## A table of band gap and density for crystals that contain indium

This table collects calculated band gap and density for 19 crystals that contain indium, obtained with r2SCAN in VASP. The mean atomic mass was not calculated with the method above. It follows from the chemical formula.

```
crystal,structure,band gap (eV),mean atomic mass (u),density (g/cm³)
AlInPt6,P4/mmm,0.0,164.04,17.59
AlIn2Sb3,C222,0.6,103.65,5.19
GaInS2,R3m,0.7,62.17,4.74
AlInSe2,Pmmm,0.0,74.94,5.19
InAgBr4,P2_1/c,1.0,90.38,5.10
AlGa2InAs4,P-42m,0.9,72.62,5.00
Al2GaIn2Sb3As2,Pm,0.2,86.85,5.01
Sr2AlInSn2,P6_3mc,0.0,92.41,5.08
AlInAg2Se4,I-4,1.0,84.18,5.32
In3AgAs2Te2,P-4m2,0.0,107.17,5.71
Ga2In4As5P,Cm,0.4,83.69,5.35
AlGaInSb2As,Pm,0.2,88.33,5.08
InHgPt,R3m,0.0,170.16,12.75
InHgO,P4/mmm,0.0,110.47,9.45
Al7InAs8,P-3m1,0.0,56.44,4.99
GaIn2Sb2As,Pm,0.0,102.97,5.55
InCdS2Br,C2/m,1.8,74.25,5.05
InS,zinc blende,0.0,73.44,4.00
YZn2InSi2N6,P1,2.3,39.56,5.42
```

The density of AlInPt6, 17.59 g/cm³, is the highest value in the table, and that of InS, 4.00 g/cm³, is the lowest. The mean atomic mass and the density tend to rise together: a higher mean atomic mass usually goes with a higher density. Compared with YZn2InSi2N6, Al2GaIn2Sb3As2 has a higher mean atomic mass (86.85 u against 39.56 u) but a lower density (5.01 g/cm³ against 5.42 g/cm³), which runs against the trend. Density is the mean atomic mass divided by the volume per atom. For Al2GaIn2Sb3As2 the volume per atom is 28.782 Å³, against 12.109 Å³ for YZn2InSi2N6, and this outweighs the heavier atoms of Al2GaIn2Sb3As2, which is therefore the less dense crystal.